**Table of mean nearest-neighbour distance, Debye temperature and bulk modulus: crystals of space group Imm2**

The mean nearest-neighbour distance, Debye temperature and bulk modulus of 12 crystals of space group Imm2 were computed in UPET at the PET-MAD-S 1.6+D3(BJ) level and are listed here.

```
crystal       mean nearest-neighbour distance (Å)  elastic Debye temperature (K)  bulk modulus (GPa)
Y2Sc3In2N7                                   2.28                            627                 183
Be2HgTe2Se                                   2.43                            247                  56
Al4BSb5                                      2.51                            307                  60
Al2Ga3Sb3As2                                 2.52                            291                  58
TaNbP2                                       2.52                            445                 173
In3AsP2                                      2.56                            262                  64
Zn5Hg2Te6Se                                  2.61                            194                  48
Ga2InSb3                                     2.67                            227                  47
Al2GaIn2Sb5                                  2.68                            229                  48
Cd2HgTe2Se                                   2.74                            137                  43
TaNbSb2                                      2.78                            282                 123
Cs3Rb2Ca2As3                                 3.41                            181                  21
```

Where the bulk modulus is higher, the Debye temperature is usually higher too. Compare In3AsP2 with Al2Ga3Sb3As2: the bulk modulus is 64 GPa against 58 GPa, while the Debye temperature is 262 K against 291 K, so In3AsP2 has the lower Debye temperature despite the higher bulk modulus. Of the crystals listed, 3 contain selenium. Their mean Debye temperature is 193 K, while that of the others is 317 K. Of all entries, Y2Sc3In2N7 reaches the highest Debye temperature (627 K) and Cd2HgTe2Se the lowest (137 K).